**Comparing crystals that contain boron by basal-plane product of resistivity and mean free path and Fermi velocity**

For each of 15 crystals that contain boron, the table gives the basal-plane product of resistivity and mean free path and Fermi velocity, computed with r2SCAN using the unnamed code.

\begin{tabular}{lrrr}
\hline
crystal & structure & basal-plane product of resistivity and mean free path (×10⁻¹⁶ Ω m²) & mean Fermi velocity (×10⁵ m/s) \\
\hline
InBP2 & R-3m & 8.48 & 9.541 \\
HfNbB2 & R-3m & 9.60 & 6.874 \\
MoB2 & P6/mmm & 5.50 & 6.636 \\
HfTiB2 & P4/mmm & 6.69 & 6.528 \\
YB2 & P6/mmm & 11.19 & 6.475 \\
YB2 & I4/mmm & 13.56 & 5.354 \\
Zr2BC & P-3m1 & 16.16 & 5.310 \\
MoB & WC type & 6.66 & 4.230 \\
Ta2B & CdI2 type & 7.96 & 4.124 \\
Nb2B & CdI2 type & 8.45 & 4.038 \\
WMoSiB & P3m1 & 10.51 & 3.643 \\
NbVB & P3m1 & 8.11 & 3.539 \\
V2B & CdI2 type & 7.42 & 3.381 \\
TiNbB & P3m1 & 10.75 & 2.826 \\
Y2B & R-3m & 15.60 & 1.800 \\
\hline
\end{tabular}

The basal-plane product of resistivity and mean free path and the Fermi velocity show no clear relation to each other here. Where only one element changes, going down a group of the periodic table, the Fermi velocity climbs each time (V2B 3.381 ×10⁵ m/s, Nb2B 4.038 ×10⁵ m/s, Ta2B 4.124 ×10⁵ m/s). Of all the crystals here, InBP2 has the highest Fermi velocity, at 9.541 ×10⁵ m/s, and Y2B the lowest Fermi velocity, at 1.800 ×10⁵ m/s. InBP2 and Nb2B have almost the same basal-plane product of resistivity and mean free path, 8.48 ×10⁻¹⁶ Ω m² and 8.45 ×10⁻¹⁶ Ω m², yet their Fermi velocity differs clearly: 9.541 ×10⁵ m/s against 4.038 ×10⁵ m/s.